Density, formation energy and elastic constant C12 of crystals that contain platinum, calculated values

For this sheet I ran PET-OMat-S calculations in UPET on 8 crystals that contain platinum. The table gives the resulting density, formation energy and elastic constant C12.

\begin{tabular}{lrrrr}
\hline
crystal & structure & density (g/cm³) & formation energy (eV/atom) & C12 (GPa) \\
\hline
Li2NiAg4Pt & R-3m & 9.36 & -0.1066 & 70.63 \\
Fe2Co3Ni2Pt & R3m & 10.69 & 0.0294 & 125.22 \\
LiPdPt6 & P4/mmm & 17.76 & -0.2352 & 174.18 \\
Cu8Pt & I4/mmm & 10.56 & -0.0629 & 83.78 \\
MnFe6PdPt2 & P4mm & 11.37 & -0.0606 & 101.75 \\
NiPt & P4/mmm & 15.82 & -0.0987 & 141.01 \\
AlGaPt & R-3m & 9.09 & -0.7454 & 93.21 \\
PtGeTeSe & P4/mmm & 9.09 & -0.1365 & 106.42 \\
\hline
\end{tabular}

In most cases, the crystal with the higher elastic constant C12 also has the higher density. Not every pair follows this. For PtGeTeSe the elastic constant C12 is 106.42 GPa and for Cu8Pt it is 83.78 GPa, so PtGeTeSe has the higher elastic constant C12, yet the density of PtGeTeSe, 9.09 g/cm³, is lower than that of Cu8Pt, 10.56 g/cm³. In this table LiPdPt6 has the highest elastic constant C12, 174.18 GPa, and Li2NiAg4Pt the lowest, 70.63 GPa.